Calculations with r2SCAN+rVV10 in VASP have now been completed for 9 crystals of two elements, and the table presents the resulting minimum direct gaps. All calculations start from structures that had previously been relaxed with r2SCAN+D3(BJ). Unlike the other columns, the mean atomic mass was not calculated but derived from the formula.

| crystal | mean atomic mass (u) | minimum direct gap (eV) |
|---|---|---|
| As2O3 (Fdd2) | 39.57 | 3.8 |
| Sb2S3 (C2/m) | 67.94 | 1.4 |
| GaSe (P6_3mc) | 74.35 | 1.4 |
| MoSe2 (P6_3/mmc) | 84.63 | 1.5 |
| In2Se3 (Cmc2_1) | 93.31 | 1.1 |
| BiCl (C2/m) | 122.22 | 0.8 |
| In2Te3 (Cmc2_1) | 122.49 | 0.7 |
| BiBr (C2/m) | 144.44 | 0.9 |
| BiI (C2/m) | 167.94 | 1.0 |

Among all entries, the minimum direct gap is largest for As2O3, with 3.8 eV, and smallest for In2Te3, with 0.7 eV. In general, the higher the mean atomic mass, the smaller the minimum direct gap, with some exceptions. One departure from the trend concerns BiI and BiCl. With a mean atomic mass of 167.94 u, BiI lies above BiCl at 122.22 u, but its minimum direct gap, 1.0 eV, is larger than that of BiCl, 0.8 eV. Along BiCl 0.8 eV, BiBr 0.9 eV, BiI 1.0 eV, where a single element descends its group, each step brings an increase in the minimum direct gap.